The following values of densities were calculated for 18 crystals of space group Fddd with PBE, using VASP 6.6.1. The mean atomic mass is derived from the formula of each crystal and is not a calculated quantity.

| crystal | mean atomic mass (u) | density (g/cm³) |
|---|---|---|
| NaC8 | 13.23 | 2.0 |
| KC8 | 15.02 | 1.9 |
| SiO2 | 20.03 | 2.4 |
| CsC8 | 25.44 | 2.9 |
| TiSi2 | 34.68 | 4.1 |
| VSi2 | 35.70 | 4.6 |
| RuB2 | 40.90 | 7.6 |
| Ag2SO4 | 44.54 | 5.1 |
| ZrAl2 | 48.40 | 4.2 |
| TiBrCl | 54.41 | 4.0 |
| K2AgSbS4 | 54.51 | 3.0 |
| Rb2Pd3S4 | 68.72 | 4.4 |
| LiAuO | 73.30 | 9.2 |
| Ba2AgSi3 | 77.80 | 4.8 |
| HfSi2 | 78.22 | 8.0 |
| K2Pd3Te4 | 100.87 | 5.3 |
| NbSn2 | 110.11 | 8.0 |
| ZrSb2 | 111.58 | 7.9 |

The density and the mean atomic mass generally rise together across the table. The tendency does not hold for VSi2 and K2AgSbS4. Although VSi2 has the higher density, 4.6 g/cm³ compared with 3.0 g/cm³, its mean atomic mass of 35.70 u is lower than the 54.51 u of K2AgSbS4. K2AgSbS4 is less dense than VSi2 because its atoms occupy more room (30.32 Å³ against 12.78 Å³). This outweighs its heavier atoms.